## Work function and density of states near the Fermi level of films that contain antimony

The work function and density of states near the Fermi level shown here were calculated for 11 films that contain antimony with the unnamed code at the HSE06 level. The calculations start from structures that had already been relaxed with r2SCAN.

| crystal | crystal structure | film | work function (eV) | DOS within 0.2 eV of the Fermi level (states/eV per atom) |
|---|---|---|---|---|
| YScSb(100) | P4/nmm | 6.4 Å | 3.55 | 0.9 |
| Zr2Sb(100) | I4/mmm | 8.2 Å | 3.70 | 0.8 |
| Sc2Sb(101) | P4/nmm | 14.7 Å | 2.73 | 0.7 |
| Ti5AlSb2(101) | I4/mcm | 6.9 Å | 3.77 | 0.6 |
| Zr6ZnSb2(10-10) | P-62m | 19.8 Å | 3.57 | 0.6 |
| In3SbTe2(100) | Immm | 6.5 Å | 4.36 | 0.5 |
| MnRhSb(110) | half-Heusler | 8.5 Å | 4.39 | 0.4 |
| La2SbTe3(100) | P4/nmm | 4.4 Å | 5.38 | 0.4 |
| InAu3Sb2(110) | I4/mmm | 11.2 Å | 4.66 | 0.4 |
| Sb3Te2(11-20) | R-3m | 10.5 Å | 4.85 | 0.3 |
| AuSnSb(001) | P2_13 | 10.0 Å | 4.43 | 0.3 |

In general, the density of states near the Fermi level decreases as the work function increases, though not in every case. Compare La2SbTe3(100) and AuSnSb(001). With 5.38 eV, the work function of La2SbTe3(100) is larger than the 4.43 eV of AuSnSb(001), yet its density of states near the Fermi level, 0.4 states/eV per atom, is higher than 0.3 states/eV per atom.

Averaged over the 3 crystals that contain tellurium, the work function is 4.86 eV. For the remaining crystals it is 3.85 eV. La2SbTe3(100) has the largest work function in the table (5.38 eV), and Sc2Sb(101) has the smallest work function (2.73 eV).